# Germanium-doped crystals that contain nitrogen: density of states near the Fermi level and substitution energy

Calculations with PBEsol in Quantum ESPRESSO 7.5 provided the density of states near the Fermi level and substitution energy for the 12 germanium-doped crystals that contain nitrogen in the following table.

<table>
<tr><th>crystal</th><th>crystal structure</th><th>defect</th><th>DOS within 0.4 eV of the Fermi level (states/eV per atom)</th><th>substitution energy (eV)</th></tr>
<tr><td>YSc2N3</td><td>P-3m1</td><td>Ge-doped, cell of 24 atoms</td><td>0.182</td><td>6.34</td></tr>
<tr><td>ZrTiCN</td><td>R3m</td><td>Ge-doped, cell of 32 atoms</td><td>0.349</td><td>3.26</td></tr>
<tr><td>Ga6PN5</td><td>P3m1</td><td>Ge-doped, cell of 36 atoms</td><td>0.100</td><td>3.60</td></tr>
<tr><td>TaMoCN</td><td>R3m</td><td>Ge-doped, cell of 28 atoms</td><td>0.393</td><td>2.79</td></tr>
<tr><td>In2BP2N</td><td>P3m1</td><td>Ge-doped, cell of 24 atoms</td><td>0.143</td><td>0.14</td></tr>
<tr><td>TiMo3C2N2</td><td>P-3m1</td><td>Ge-doped, cell of 32 atoms</td><td>0.358</td><td>3.33</td></tr>
<tr><td>Al2In4PN5</td><td>Cm</td><td>Ge-doped, cell of 24 atoms</td><td>0.098</td><td>2.63</td></tr>
<tr><td>Ga2PN</td><td>R3m</td><td>Ge-doped, cell of 28 atoms</td><td>0.141</td><td>1.65</td></tr>
<tr><td>Ga3PN2</td><td>P3m1</td><td>Ge-doped, cell of 36 atoms</td><td>0.114</td><td>1.01</td></tr>
<tr><td>AlGaPN</td><td>Pm</td><td>Ge-doped, cell of 32 atoms</td><td>0.126</td><td>2.09</td></tr>
<tr><td>Ti2CN</td><td>P4/mmm</td><td>Ge-doped, cell of 32 atoms</td><td>0.335</td><td>4.34</td></tr>
<tr><td>Zr2InN</td><td>P6_3/mmc</td><td>Ge-doped, cell of 32 atoms</td><td>0.400</td><td>-0.15</td></tr>
</table>

In this set of crystals, the substitution energy does not follow the density of states near the Fermi level in any clear way. The 6 crystals that contain phosphorus have a mean density of states near the Fermi level of 0.120 states/eV per atom, while the others average 0.336 states/eV per atom. Of all entries, Ge-doped Zr2InN has the highest density of states near the Fermi level (0.400 states/eV per atom) and Ge-doped Al2In4PN5 the lowest (0.098 states/eV per atom).